For 19 crystals of space group R-3m, the mean nearest-neighbour distance and elastic constant C12 were calculated with PET-OMat-S. The program used was UPET. The table below shows the results.

| crystal | mean nearest-neighbour distance (Å) | C12 (GPa) |
|---|---|---|
| VAgP2 | 2.52 | 94.7 |
| Co4PdPt | 2.29 | 145.2 |
| HfAu3 | 2.86 | 130.3 |
| Al2Ni3Cu3 | 2.47 | 118.3 |
| Al2CoCu3 | 2.39 | 104.2 |
| Ni4PdPt | 2.38 | 146.4 |
| YInN2 | 2.40 | 94.2 |
| CoPdSi2Ge2 | 2.40 | 106.3 |
| Cu2AgPt | 2.68 | 114.1 |
| Zr2Si3GeN8 | 1.97 | 224.0 |
| La2AlAg5 | 2.96 | 71.4 |
| ScAl4Ga3N8 | 2.07 | 112.7 |
| ScAuO2 | 2.08 | 59.1 |
| Ru6GeSn | 2.54 | 214.3 |
| FeCo2Pd4 | 2.63 | 122.8 |
| Nb5C2N3 | 2.21 | 181.2 |
| ZrNbH4 | 2.00 | 108.9 |
| SiGe4 | 2.45 | 30.9 |
| Li4PCl | 2.45 | 14.2 |

The elastic constant C12 is highest for Zr2Si3GeN8, at 224.0 GPa, and lowest for Li4PCl, at 14.2 GPa. The mean nearest-neighbour distance does not follow the elastic constant C12 in any clear way for these crystals. Compare Cu2AgPt and ScAl4Ga3N8. Their elastic constants C12 are close, 114.1 GPa against 112.7 GPa. Their mean nearest-neighbour distances are not: 2.68 Å against 2.07 Å. Averaged over the 4 crystals that contain nitrogen, the elastic constant C12 is 153.0 GPa. Averaged over the rest, it is 105.4 GPa.